# Calculated values of surface energy and mean nearest-neighbour distance across films with (11-20) faces that contain nickel

Using LAMMPS at the MEAM level, we calculated the surface energy and mean nearest-neighbour distance of 10 films with (11-20) faces that contain nickel. The results are tabulated below.

```
crystal          crystal structure   film  surface energy (J/m²)  mean nearest-neighbour distance (Å)
NiPt(11-20)                   R-3m  5.3 Å                   2.11                                 2.50
NiPd(11-20)                WC type  6.8 Å                   1.58                                 2.49
NiCu3(11-20)                  R-3m  6.2 Å                   1.53                                 2.46
Al2Ni(11-20)             CdI2 type  4.2 Å                   1.16                                 2.46
Ni2Pd(11-20)                 P-3m1  5.3 Å                   1.74                                 2.46
NiCu(11-20)                WC type  7.4 Å                   1.61                                 2.44
Ni2Cu(11-20)             CdI2 type  5.0 Å                   1.77                                 2.43
Fe3Co2Ni(11-20)              P-3m1  6.0 Å                   2.23                                 2.42
CoNi(11-20)                   R-3m  4.9 Å                   2.02                                 2.41
Fe5Ni(11-20)                  R-3m  5.8 Å                   1.55                                 2.32
```

The surface energy ranges from 1.16 J/m² for Al2Ni(11-20) to 2.23 J/m² for Fe3Co2Ni(11-20). In this table, the mean nearest-neighbour distance and the surface energy show no clear relationship.